Calculations with r2SCAN in VASP gave the transverse speed of sound and lattice parameter a for 14 crystals of space group P3m1 that contain phosphorus, which are tabulated below.

```
crystal    transverse speed of sound (km/s)   a (Å)
AlB2PN2                                 6.6  2.9876
B3P2N                                   7.1  3.0268
Al3P2N                                  4.6  3.6093
Ga3P2N                                  3.6  3.6493
Al3AsPN                                 3.8  3.6955
AlBSbP                                  4.0  3.7671
GaAlP2                                  4.1  3.8524
In3P2N                                  2.6  3.9633
Al2InP3                                 3.7  3.9670
Ga3SbP2                                 3.1  4.0124
Ga3SbAsP                                2.9  4.0673
GaIn2AsP2                               2.8  4.1199
Al4Bi2SbP                               2.4  4.2987
In3SbP2                                 2.4  4.3245
```

Across the table, the transverse speed of sound mostly decreased where the lattice parameter a increased. Against this tendency, the lattice parameter a of GaAlP2 (3.8524 Å) exceeded that of Ga3P2N (3.6493 Å), while the transverse speed of sound of GaAlP2, at 4.1 km/s, was higher than that of Ga3P2N, at 3.6 km/s. For the 3 crystals that contain boron, the mean transverse speed of sound came to 5.9 km/s. For the remaining crystals it came to 3.3 km/s.